## Debye temperature and band gap of crystals of four elements

VASP 6.6.1 calculations with PBEsol supplied the Debye temperature and band gap of the 15 crystals of four elements tabulated below.

```
crystal                 elastic Debye temperature (K)  band gap (eV)
AlGaCO (P3m1)                                   533.5            0.0
MgAlGaO4 (Imma)                                 691.7            3.9
CsGeI2Cl (P4/mmm)                               174.7            0.2
BaCaTi2O6 (Fm-3m)                               684.5            1.8
Li4Zn4AsP3 (P-43m)                              472.0            0.9
AlGa2Cu3O6 (C2/m)                               515.3            1.3
AlInCu2Te4 (I-4)                                218.8            0.5
Cs2TiAg2Se4 (P4_2/mcm)                          173.6            1.2
RbHSO4 (P2_1/c)                                 212.7            5.6
TiGaFeCo (F-43m)                                566.3            0.0
TiNb2CN2 (I4/mmm)                               727.5            0.0
TaMo2CN2 (P3m1)                                 671.6            0.0
GaInBiAs (P-4m2)                                188.5            0.0
Hf2TiC2N (P-3m1)                                631.4            0.0
CsKSnCl6 (F-43m)                                154.3            2.5
```

Between CsKSnCl6, at 154.3 K, and TiNb2CN2, at 727.5 K, lie all other Debye temperatures of the table. In this set, the band gap does not follow the Debye temperature in any recognizable way. Among the 3 crystals that contain caesium, the Debye temperature averages 167.5 K. The remaining crystals average 509.5 K.